The following table summarises calculated volumes per atom for 17 crystals of four elements, obtained with PBE+D3(BJ) in VASP. Unlike the other columns, the mean atomic mass does not come from the calculations. It is fixed by the formula of each crystal.

```
crystal,structure,volume per atom (Å³),mean atomic mass (u)
AlB7PN7,Imm2,10.2,14.5
LiScH2F2,R3m,10.4,15.3
CaMg2HgO4,R3m,11.7,44.2
Ca2MgCdF8,Pmm2,12.7,30.7
V2Mo2SeS7,P3m1,17.2,49.8
ReWSeS3,Cm,17.7,90.9
VMoSe2S2,P-6m2,18.2,61.5
Mo3SnSe4S4,Pmm2,19.9,70.9
TaNbTe2S2,P-6m2,21.1,98.9
TiSnSeS3,Pm,21.2,57.0
CdHgPF,P-6m2,21.4,90.7
Sc2Bi2AsCl,P3m1,25.1,103.0
ZrHfTa2Te8,P2/m,26.7,137.7
YAsTe2Se2,P-6m2,26.9,96.2
Rb2CaH2Cl2,P4/mmm,27.8,40.6
Cs2Zn3SN2,P6/mmm,29.1,65.3
BiSbTe2Se,P2/m,30.8,133.0
```

In these crystals, a higher mean atomic mass generally goes along with a larger volume per atom. Comparing ReWSeS3 with Rb2CaH2Cl2 shows a departure from the tendency: ReWSeS3 has the higher mean atomic mass (90.9 u versus 40.6 u) but the smaller volume per atom (17.7 Å³ versus 27.8 Å³). Another such case concerns TaNbTe2S2 and Cs2Zn3SN2. Of the two, TaNbTe2S2 has the higher mean atomic mass, 98.9 u as opposed to 65.3 u. Even so, its volume per atom is smaller, with 21.1 Å³ for TaNbTe2S2 and 29.1 Å³ for Cs2Zn3SN2. Of the crystals listed, BiSbTe2Se has the largest volume per atom (30.8 Å³), while the smallest volume per atom belongs to AlB7PN7 (10.2 Å³). The 4 crystals that contain tellurium have a mean volume per atom of 26.4 Å³, while the mean for the remaining crystals is 18.7 Å³.